# Crystals that contain indium and their density and volume per atom

Below you'll find density and volume per atom for 12 crystals that contain indium. These are calculated values. I used SIESTA 5.4.2 with PW91. The mean atomic mass isn't a calculated result. It follows from the formula.

\begin{tabular}{lrrr}
\hline
crystal & density (g/cm³) & volume per atom (Å³) & mean atomic mass (u) \\
\hline
Li2In3Sn2Pb (Pmmm) & 6.5 & 25.568 & 100.37 \\
Al2GaInSbAs3 (P2\_1) & 4.5 & 26.733 & 73.13 \\
AlIn4As5 (I-4) & 5.0 & 28.577 & 86.09 \\
InFeO3 (P6\_3/mmc) & 5.9 & 12.294 & 43.73 \\
In5As2P3 (R3m) & 4.8 & 28.129 & 81.69 \\
YAlIn2N4 (Cmmm) & 6.7 & 12.502 & 50.19 \\
Y2Al3In3N8 (R-3m) & 6.2 & 11.882 & 44.70 \\
TaInAg2O5 (P4mm) & 7.3 & 14.976 & 65.72 \\
MgGa3InCdO8 (R3m) & 5.7 & 12.172 & 42.05 \\
La6MgIn (Cm) & 6.0 & 33.924 & 121.57 \\
Sc2InN3 (P-3m1) & 5.7 & 12.064 & 41.13 \\
Sc3InB (Pm-3m) & 4.2 & 20.530 & 52.10 \\
\hline
\end{tabular}

- Of all these crystals, La6MgIn has the largest volume per atom and Y2Al3In3N8 the smallest. The values are 33.924 Å³ and 11.882 Å³.
- Volume per atom and mean atomic mass tend to go together. Where the volume per atom is larger, the mean atomic mass is usually higher too.
- The trend breaks for In5As2P3 and Li2In3Sn2Pb. Their volumes per atom are 28.129 Å³ and 25.568 Å³, their mean atomic masses 81.69 u and 100.37 u. So In5As2P3 has the larger volume per atom but a lower mean atomic mass.
- The 3 crystals that contain arsenic have a mean volume per atom of 27.813 Å³. The others average 17.324 Å³.

Volumes from PW91 are usually a bit larger than measured ones, and densities therefore a bit too low.